Calculated density and mean nearest-neighbour distance of crystals that contain antimony

Calculations with MACE-MPA-0+D3(BJ), carried out in MACE 0.3.16, provide the density and mean nearest-neighbour distance of the 20 crystals that contain antimony listed below. The values of mean atomic mass were taken from the formulas and are not outputs of the calculations.

```
crystal	density (g/cm³)	mean nearest-neighbour distance (Å)	mean atomic mass (u)
NbSbO4 (Pnna)	5.460	1.958	46.44
Bi2Sb2Te5S (C2/m)	6.998	3.012	133.15
BiSbI6 (P312)	5.447	3.042	136.52
Ga4CdSb4S (R3m)	5.387	2.577	91.04
ScGaIn2Sb4 (P3m1)	5.199	2.760	103.92
Sb4Se3S3 (P2_1/m)	5.275	2.604	82.01
YbMg2Sb2 (P-3m1)	5.622	2.907	93.04
Sc2Sb2Te5Se (Cm)	6.420	2.881	105.04
SbAsI3Cl3 (P3)	3.940	2.575	85.47
Al2InSb3 (Imm2)	4.826	2.675	89.01
BiSbSe3 (R3m)	6.909	2.865	113.53
Al3Sb2As (P3m1)	4.148	2.550	66.56
Al6Sb4AsP (C222)	4.008	2.524	62.90
Sb3AsSe6 (Cm)	6.039	2.784	91.40
Li2BiSbO6 (Amm2)	4.910	1.945	44.06
AlGaInSb3 (P3m1)	5.210	2.678	96.13
GaIn4Sb3As2 (Cm)	5.598	2.638	104.41
Al4GaSb5 (R3m)	4.522	2.656	78.65
Li2TaSbO6 (R3)	6.127	1.986	41.26
Ba2InSbO6 (P4/mmm)	6.851	2.201	60.72
```

A tendency is apparent: where the mean atomic mass is higher, the mean nearest-neighbour distance is usually larger as well. This does not hold for GaIn4Sb3As2 and Sb3AsSe6. The mean atomic mass is 104.41 u for GaIn4Sb3As2 and 91.40 u for Sb3AsSe6, whereas the mean nearest-neighbour distance is 2.638 Å for GaIn4Sb3As2 and 2.784 Å for Sb3AsSe6, so that the mean nearest-neighbour distance of GaIn4Sb3As2 is smaller.